Each row is one of 12 point defects in crystals that contain tantalum, and the columns give its change in volume per atom, distance to the site's neighbours and maximum atomic spin moment as calculated with r2SCAN using the unnamed code.

```
crystal    crystal structure                      defect  change in volume (%)  mean distance to neighbours (Å)  max. spin moment of an atom (μB)
TaAlCo2              Heusler  Hg-doped, cell of 32 atoms                  1.06                           2.6596                               1.1
CaTa4O11              P6_322   P-doped, cell of 32 atoms                  1.80                           2.5264                               0.5
YTaO4                   C2/c  Mg-doped, cell of 24 atoms                 -1.76                           2.3556                               0.2
ScTaO4                  C2/c  Ti-doped, cell of 24 atoms                 -0.65                           2.2285                               0.7
Ta2O5                   C2/c  Cd-doped, cell of 28 atoms                  2.20                           2.1845                               1.1
TiTaO4                I4_1md                      25% Mn                 -0.06                           2.1128                               4.0
Ba2LaTaO6                R-3  Zr-doped, cell of 40 atoms                  0.87                           2.0928                               0.1
LiTaO3                   R3c                      25% Te                  1.24                           2.0519                               0.2
Ta3VO10                 Amm2  Hf-doped, cell of 42 atoms                  2.32                           2.0098                               0.2
TiTa2O6                 C2/m                     8.33% N                 -0.20                           2.0011                               0.8
Ta2NiO6             P4_2/mnm  Al-doped, cell of 36 atoms                 -1.22                           1.9570                               1.6
TaNb2VO10               Amm2                    12.5% Ti                  0.00                           1.8786                               0.2
```

The change in volume per atom does not follow the maximum atomic spin moment in any clear way here. The largest change in volume per atom in the table belongs to Hf-doped Ta3VO10 (2.32 %), the smallest to Mg-doped YTaO4 (-1.76 %).